The table below summarises the gap between filled and empty levels and maximum atomic spin moment of 12 oxygen vacancies. All values were obtained from HSE06 calculations performed in the unnamed plane-wave code. Prior to these calculations, all structures were relaxed using PBE.

| crystal | crystal structure | defect | gap between filled and empty levels (eV) | max. spin moment of an atom (μB) |
|---|---|---|---|---|
| Na2TaNbO6 | R3 | O vacancy (site 2 of 2), cell of 39 atoms | 0.000 | 0.156 |
| BaSr2Ti3O9 | P-3m1 | O vacancy (site 2 of 2), cell of 29 atoms | 0.000 | 0.249 |
| V2ZnO6 | C2 | O vacancy (site 3 of 3), cell of 35 atoms | 1.470 | 0.694 |
| BiVO4 | Pbcn | O vacancy (2-fold site), cell of 47 atoms | 1.123 | 0.739 |
| VS2O8 | R3 | O vacancy (site 3 of 8), cell of 32 atoms | 2.500 | 0.794 |
| CoCO3 | R-3c | O vacancy, cell of 39 atoms | 3.669 | 2.654 |
| FeAgMo2O8 | P2 | O vacancy (site 1 of 4), cell of 23 atoms | 1.110 | 3.558 |
| MnAlO3 | P-1 | O vacancy (site 3 of 3), cell of 29 atoms | 2.211 | 3.785 |
| Mn5O8 | C2/m | O vacancy (site 2 of 3), cell of 25 atoms | 0.236 | 3.923 |
| MnZnO2 | P1 | O vacancy (site 3 of 4), cell of 31 atoms | 2.439 | 4.025 |
| V2Mn2O7 | C2/m | O vacancy (2-fold site), cell of 32 atoms | 1.325 | 4.030 |
| V2MnFeO7 | C2 | O vacancy (site 2 of 4), cell of 32 atoms | 0.757 | 4.079 |

Across the table, the maximum atomic spin moment spans from 0.156 μB in the O vacancy in Na2TaNbO6 up to 4.079 μB in the O vacancy in V2MnFeO7. Comparison of the maximum atomic spin moment with the gap between filled and empty levels reveals no consistent trend across these crystals. Despite an almost identical maximum atomic spin moment, at 4.025 μB for the O vacancy in MnZnO2 and 4.079 μB for the O vacancy in V2MnFeO7, the two crystals differ markedly in gap between filled and empty levels: 2.439 eV against 0.757 eV.